## Computed volume per atom and maximum atomic spin moment of crystals that contain oxygen

I calculated the volume per atom and maximum atomic spin moment of 8 crystals that contain oxygen with PBE+U in VASP. The results are in the table. The mean atomic mass is not an output of the calculations but is fixed by the formula.

```json
[
  {"crystal": "NaLiMnO3", "structure": "Fdd2", "mean atomic mass (u)": 22.14, "volume per atom (Å³)": 9.84, "max. spin moment of an atom (μB)": 3.21},
  {"crystal": "V7FeO12", "structure": "Cm", "mean atomic mass (u)": 30.22, "volume per atom (Å³)": 10.82, "max. spin moment of an atom (μB)": 3.75},
  {"crystal": "K2MnO2", "structure": "Ibam", "mean atomic mass (u)": 33.03, "volume per atom (Å³)": 18.38, "max. spin moment of an atom (μB)": 4.47},
  {"crystal": "TiFe4GeO8", "structure": "I-4m2", "mean atomic mass (u)": 33.70, "volume per atom (Å³)": 11.29, "max. spin moment of an atom (μB)": 3.73},
  {"crystal": "K2Nb4Cr2O13", "structure": "C2/m", "mean atomic mass (u)": 36.28, "volume per atom (Å³)": 14.98, "max. spin moment of an atom (μB)": 3.70},
  {"crystal": "CdCo5O8", "structure": "F-43m", "mean atomic mass (u)": 38.22, "volume per atom (Å³)": 10.21, "max. spin moment of an atom (μB)": 2.67},
  {"crystal": "Ni2Ag2OF6", "structure": "Fd-3m", "mean atomic mass (u)": 42.10, "volume per atom (Å³)": 12.41, "max. spin moment of an atom (μB)": 1.83},
  {"crystal": "Cs2Na3CoO4", "structure": "Ibam", "mean atomic mass (u)": 45.77, "volume per atom (Å³)": 19.43, "max. spin moment of an atom (μB)": 2.93}
]
```

Of the crystals in the table, K2MnO2 has the largest maximum atomic spin moment, 4.47 μB, and Ni2Ag2OF6 the smallest maximum atomic spin moment, 1.83 μB. There is a tendency for the maximum atomic spin moment to be smaller in crystals whose mean atomic mass is higher. Compare K2MnO2 with NaLiMnO3: mean atomic mass 33.03 u against 22.14 u, maximum atomic spin moment 4.47 μB against 3.21 μB. The mean atomic mass of K2MnO2 is higher, and still its maximum atomic spin moment is larger.